## Calculated density and mean nearest-neighbour distance of crystals of space group P2/m that contain copper

Using MACE 0.3.16 with MACE-MPA-0, we calculated the density and mean nearest-neighbour distance of 8 crystals of space group P2/m that contain copper. Here are the numbers.

```
crystal	density (g/cm³)	mean nearest-neighbour distance (Å)
ScAlCu2O4	4.7	1.89
ScGaCu2O4	5.1	1.91
ScInCu2O4	5.3	1.93
NiCuSe2S2	5.4	2.31
Al2NiCu	5.6	2.54
Al2CoCu	5.7	2.52
Cu2AuSbO4	7.7	2.06
MnCu5	8.3	2.57
```

The density and the mean nearest-neighbour distance mostly move together here. A crystal with a higher density usually also has a larger mean nearest-neighbour distance. One exception is Cu2AuSbO4 compared with Al2NiCu: Cu2AuSbO4 has the higher density of the two (7.7 g/cm³ against 5.6 g/cm³), yet its mean nearest-neighbour distance is smaller (2.06 Å against 2.54 Å).

For the mean nearest-neighbour distance, the range runs from 1.89 Å for ScAlCu2O4 up to 2.57 Å for MnCu5. For the series ScAlCu2O4 1.89 Å, ScGaCu2O4 1.91 Å, ScInCu2O4 1.93 Å, replacing the element with the next one down the group raises the mean nearest-neighbour distance every time.